Bulk modulus and mean nearest-neighbour distance for a set of crystals of space group Pm-3m

This table holds 8 crystals of space group Pm-3m. Each row gives the bulk modulus and mean nearest-neighbour distance, calculated with SevenNet-0 in SevenNet 0.13.0.

```
crystal  bulk modulus (GPa)  mean nearest-neighbour distance (Å)
V4N                  322.84                                 2.10
TiGa3N4              216.82                                 2.14
ZrHf3N4              275.34                                 2.28
Ta4N                 195.78                                 2.34
Nb4N                 184.13                                 2.35
Ca3GeO                58.30                                 2.57
As                    77.70                                 2.73
Sn3PbS4               53.19                                 2.94
```

The bulk modulus ranges from 53.19 GPa for Sn3PbS4 to 322.84 GPa for V4N. The table shows a trend. The bulk modulus is usually lower in crystals whose mean nearest-neighbour distance is larger. An exception is ZrHf3N4 against TiGa3N4: ZrHf3N4 has the larger mean nearest-neighbour distance of the two (2.28 Å against 2.14 Å), yet its bulk modulus of 275.34 GPa is higher than that of TiGa3N4 (216.82 GPa). The mean bulk modulus is 238.98 GPa for the 5 crystals that contain nitrogen and 63.06 GPa for all others.